### Computed band gap, electron affinity and ionisation energy of sheets that contain chlorine

The table below lists 8 sheets that contain chlorine with their band gap, electron affinity and ionisation energy, all calculated with r2SCAN in VASP 6.6.1. We took structures that had already been relaxed with PBE+D3(BJ).

```
crystal	form	band gap (eV)	electron affinity (eV)	ionisation energy (eV)
VClO	2 layers	0.15	5.4	5.577
VCl3	single layer	0.56	6.0	6.548
ZrTiN2Cl2	2 layers	1.36	5.5	6.907
ZrNCl	single layer	2.20	4.7	6.941
CdCl2	4 layers	4.26	4.1	8.328
MgCdCl4	2 layers	4.80	3.5	8.278
AlClO	3 layers	6.68	1.6	8.243
MgCl2	single layer	7.00	1.6	8.635
```

For the band gap, the range runs from 0.15 eV for VClO up to 7.00 eV for MgCl2. Crystals with a larger band gap tend to have a smaller electron affinity, though not in every case. The trend does not hold for VCl3 and VClO. The band gap is 0.56 eV for VCl3 and 0.15 eV for VClO, while the electron affinity is 6.0 eV for VCl3, which is larger than the 5.4 eV of VClO.